### Exercise: Fermi velocity and formation energy for a set of crystals of two elements

Consider the following 6 crystals of two elements. Their Fermi velocity and formation energy were calculated using Quantum ESPRESSO at the rVV10 level, and the results are given in the table.

```
crystal	structure	mean Fermi velocity (×10⁵ m/s)	formation energy (eV/atom)
BN	WC type	8.372	1.34
B3As	Cm	5.422	0.63
Bi3As	Cm	7.188	0.07
MoTe2	CdI2 type	3.076	0.02
Hf2Cd	I4/mmm	3.450	-0.08
InTe	rock salt	8.990	-0.31
```

In this table there is no clear relation between the Fermi velocity and the formation energy. Looking down the Fermi velocity column, the values run from 3.076 ×10⁵ m/s for MoTe2 up to 8.990 ×10⁵ m/s for InTe.